# Results for crystals of space group Immm: longitudinal speed of sound and density

This step of the workflow collects the longitudinal speed of sound and density of 7 crystals of space group Immm, each calculated with PBE using VASP.

| crystal | longitudinal speed of sound (km/s) | density (g/cm³) |
|---|---|---|
| Al2InN3 | 8.16 | 5.8 |
| YSc2N3 | 8.66 | 4.8 |
| LuSc2N3 | 7.44 | 7.0 |
| TaBi2SbO8 | 5.29 | 8.0 |
| Hf2SiGeO8 | 7.05 | 7.5 |
| Lu2InN3 | 5.49 | 10.5 |
| Sc2InN3 | 7.76 | 5.7 |

Of the crystals in the table, Lu2InN3 has the highest density, at 10.5 g/cm³, and YSc2N3 has the lowest, at 4.8 g/cm³. Across most of the table, the crystals with a higher density are the ones with a lower longitudinal speed of sound. Sc2InN3 and Al2InN3 are one counterexample. The density of Al2InN3 (5.8 g/cm³) is higher than that of Sc2InN3 (5.7 g/cm³), but the longitudinal speed of sound of Al2InN3 (8.16 km/s) is higher than that of Sc2InN3 (7.76 km/s). The 3 crystals that contain scandium have a mean density of 5.8 g/cm³, against 8.0 g/cm³ for the rest.

With PBE, the calculated volumes are usually a little larger than the measured values, so the densities come out slightly low.